## Table of volume per atom, density of states near the Fermi level, formation energy and band gap for crystals that contain scandium

Using VASP, the volume per atom, density of states near the Fermi level, formation energy and band gap of the 7 crystals that contain scandium collected in this table were computed with PBE. PBE usually gives volumes slightly larger than measured ones, and therefore densities that are slightly too low.

| crystal | structure | volume per atom (Å³) | DOS within 0.2 eV of the Fermi level (states/eV per atom) | formation energy (eV/atom) | band gap (eV) |
|---|---|---|---|---|---|
| Sc2AlGaP4 | P4/mmm | 18.2 | 0.270 | -0.75 | 0.0 |
| Li2ScTaRh4 | R-3m | 14.6 | 0.459 | -0.59 | 0.0 |
| Sc2InBi3 | P-6m2 | 29.7 | 0.516 | -0.32 | 0.0 |
| ScV2IN2 | P-6m2 | 14.2 | 0.756 | -0.71 | 0.0 |
| LaScRu2O6 | R3 | 12.2 | 0.477 | -2.09 | 0.0 |
| LiScFe2O4 | P4/mmm | 10.2 | 0.454 | -1.83 | 0.0 |
| Sc3CdC | Pm-3m | 19.1 | 1.296 | -0.49 | 0.0 |

Across the table, the formation energy ranges from -2.09 eV/atom for LaScRu2O6 to -0.32 eV/atom for Sc2InBi3. Crystals with a higher formation energy tend to have a larger volume per atom as well. One deviation concerns Li2ScTaRh4 and Sc2AlGaP4, where the formation energy is higher for Li2ScTaRh4 (-0.59 eV/atom, compared with -0.75 eV/atom for Sc2AlGaP4) but the volume per atom of Li2ScTaRh4 (14.6 Å³) is smaller than that of Sc2AlGaP4 (18.2 Å³).